# Table: formation energy and mean nearest-neighbour distance of crystals of space group P-6m2

Here are formation energy and mean nearest-neighbour distance for 9 crystals of space group P-6m2. None of these are measured. They were calculated with PET-OMAD-S in UPET.

```
crystal,formation energy (eV/atom),mean nearest-neighbour distance (Å)
Cd4Sb2Se,-0.0234,2.7183
TiTaCu2,0.1723,2.7224
RbLi2CuS2,-0.3382,2.7439
OsRe7,-0.0175,2.7195
ScAl2Sb3,-0.2779,2.8412
Ta2NbCN2,-1.0218,2.2174
In2SbAs3,0.0412,2.8535
Zr4AlCd,-0.2107,2.8403
Li6AlCu,0.0009,2.7311
```

Sorting by mean nearest-neighbour distance gives no clear order in formation energy. The two look unrelated in this set. The formation energy ranges from -1.0218 eV/atom for Ta2NbCN2 to 0.1723 eV/atom for TiTaCu2.